# Table of minimum direct gap, lattice parameter a and effective hole mass for crystals of space group I4mm that contain nitrogen

I calculated the minimum direct gap, lattice parameter a and effective hole mass of 6 crystals of space group I4mm that contain nitrogen with r2SCAN, using VASP, and collected the results in the following table.

| crystal | minimum direct gap (eV) | a (Å) | hole mass (mₑ) |
|---|---|---|---|
| Sc3AlGaN5 | 0.7 | 3.1108 | 0.34 |
| Sc4GaIn2N7 | 0.7 | 3.2079 | 0.76 |
| HfGeN2O | 1.3 | 3.8158 | 0.63 |
| AlGaInN3 | 2.0 | 2.9416 | 0.70 |
| YScInN3 | 1.1 | 3.3332 | 0.40 |
| Sc4AlIn2N7 | 0.6 | 3.1950 | 0.64 |

The largest lattice parameter a in the table was found for HfGeN2O, at 3.8158 Å, while the smallest lattice parameter a was that of AlGaInN3, at 2.9416 Å. No clear relation between effective hole mass and lattice parameter a could be seen in this table. Splitting the table into the 3 crystals that contain aluminium and the rest gave a mean lattice parameter a of 3.0825 Å for the first group and 3.4523 Å for the second.